Calculated maximum atomic spin moments of crystals of the Cu3Au type

For 18 crystals of the Cu3Au type, the maximum atomic spin moments were calculated with LDA, using FLEUR, and are collected in the table below. Before these calculations, the structures had been relaxed with PBEsol. The mean atomic mass is simply worked out from the formula, not obtained from the calculations.

```json
[
  {"crystal": "GdSn3", "mean atomic mass (u)": 128.34, "max. spin moment of an atom (μB)": 6.799},
  {"crystal": "Mg3Mn", "mean atomic mass (u)": 31.96, "max. spin moment of an atom (μB)": 3.208},
  {"crystal": "FePt3", "mean atomic mass (u)": 160.27, "max. spin moment of an atom (μB)": 3.059},
  {"crystal": "FeNi3", "mean atomic mass (u)": 57.98, "max. spin moment of an atom (μB)": 2.748},
  {"crystal": "CrPd3", "mean atomic mass (u)": 92.81, "max. spin moment of an atom (μB)": 2.498},
  {"crystal": "FeCo3", "mean atomic mass (u)": 58.16, "max. spin moment of an atom (μB)": 2.237},
  {"crystal": "Fe3Ge", "mean atomic mass (u)": 60.04, "max. spin moment of an atom (μB)": 1.981},
  {"crystal": "MnAl3", "mean atomic mass (u)": 33.97, "max. spin moment of an atom (μB)": 1.858},
  {"crystal": "Fe3Si", "mean atomic mass (u)": 48.91, "max. spin moment of an atom (μB)": 1.717},
  {"crystal": "Co3Ag", "mean atomic mass (u)": 71.17, "max. spin moment of an atom (μB)": 1.665},
  {"crystal": "Ti3Mn", "mean atomic mass (u)": 49.63, "max. spin moment of an atom (μB)": 1.536},
  {"crystal": "CoAg3", "mean atomic mass (u)": 95.64, "max. spin moment of an atom (μB)": 1.510},
  {"crystal": "Mn3Si", "mean atomic mass (u)": 48.22, "max. spin moment of an atom (μB)": 1.453},
  {"crystal": "TmMg3", "mean atomic mass (u)": 60.46, "max. spin moment of an atom (μB)": 1.242},
  {"crystal": "MnBe3", "mean atomic mass (u)": 20.49, "max. spin moment of an atom (μB)": 0.792},
  {"crystal": "CuRu3", "mean atomic mass (u)": 91.69, "max. spin moment of an atom (μB)": 0.253},
  {"crystal": "Co3Mo", "mean atomic mass (u)": 68.19, "max. spin moment of an atom (μB)": 0.000},
  {"crystal": "TiCo3", "mean atomic mass (u)": 56.17, "max. spin moment of an atom (μB)": 0.000}
]
```

Comparing the maximum atomic spin moment with the mean atomic mass, no clear pattern appears in these data.